**A table of elastic constant C44, transverse speed of sound and bulk modulus for crystals that contain lead**

This table collects calculated elastic constant C44, transverse speed of sound and bulk modulus for 15 crystals that contain lead, obtained with SevenNet-0 in SevenNet.

| crystal | structure | C44 (GPa) | transverse speed of sound (km/s) | bulk modulus (GPa) |
|---|---|---|---|---|
| NaPbO2 | P4/mmm | 47.08 | 2.5 | 78.67 |
| YPb3 | Cu3Au type | 11.07 | 0.9 | 49.54 |
| Pb3Se2S | P-3m1 | 32.65 | 1.6 | 44.08 |
| La2ZrPbO6 | R-3 | 33.58 | 2.4 | 89.47 |
| Zn5PbSe6 | P3m1 | 7.52 | 1.6 | 49.69 |
| Li2MgPbP2O8 | P-3 | 44.94 | 3.0 | 84.02 |
| ZrTiPb2O6 | P4/mmm | 65.61 | 3.1 | 164.06 |
| SiPbO4 | F-43m | 18.08 | 1.9 | 57.27 |
| Hf3Fe3Ge2Pb | P-62m | 49.80 | 1.8 | 102.78 |
| KPb2 | cubic Laves | 9.78 | 1.1 | 21.32 |
| ThPb3 | Cu3Au type | 19.79 | 0.9 | 60.82 |
| Sr2TiPbO6 | P4mm | 42.89 | 2.7 | 81.63 |
| Zr3Cu4Pb2 | P-62m | 40.01 | 1.4 | 92.45 |
| Mg2Pb | antifluorite | 15.93 | 1.6 | 32.38 |
| SrHf2PbO6 | Fm-3m | 73.32 | 3.2 | 166.93 |

Taking the 7 crystals that contain oxygen separately, their mean transverse speed of sound is 2.7 km/s, compared with 1.4 km/s for the remaining crystals. Crystals with a higher transverse speed of sound mostly have a higher elastic constant C44 as well. Compared with ThPb3, Zn5PbSe6 has a higher transverse speed of sound (1.6 km/s against 0.9 km/s) but a lower elastic constant C44 (7.52 GPa against 19.79 GPa), which runs against the trend.